In the table below, 6 crystals that contain tungsten are listed together with their minimum direct gaps, which were calculated with PBE0@PBE using GPAW. Relaxation of the crystal structures had been carried out with r2SCAN+rVV10 in advance. The mean atomic mass is included for reference. It is obtained from the formula, not from the calculations.

\begin{tabular}{lrrr}
\hline
crystal & structure & mean atomic mass (u) & minimum direct gap (eV) \\
\hline
W3MoO8 & P-6m2 & 64.6 & 2.7 \\
WMo3Te7Se & P3m1 & 120.3 & 1.9 \\
Hg2WO4 & C2/c & 92.7 & 3.5 \\
W3MoTe8 & P-6m2 & 139.0 & 2.0 \\
WTe2 & P6\_3/mmc & 146.3 & 2.1 \\
W3MoSe8 & P-6m2 & 106.6 & 2.5 \\
\hline
\end{tabular}

The minimum direct gap ranges from 1.9 eV for WMo3Te7Se to 3.5 eV for Hg2WO4. For most entries, a higher mean atomic mass is accompanied by a smaller minimum direct gap. This does not hold for WTe2 and WMo3Te7Se. The mean atomic mass of WTe2 is higher (146.3 u against 120.3 u), but its minimum direct gap is larger (2.1 eV against 1.9 eV). Averaged over the 3 crystals that contain tellurium, the minimum direct gap is 2.0 eV, and averaged over the others, 2.9 eV.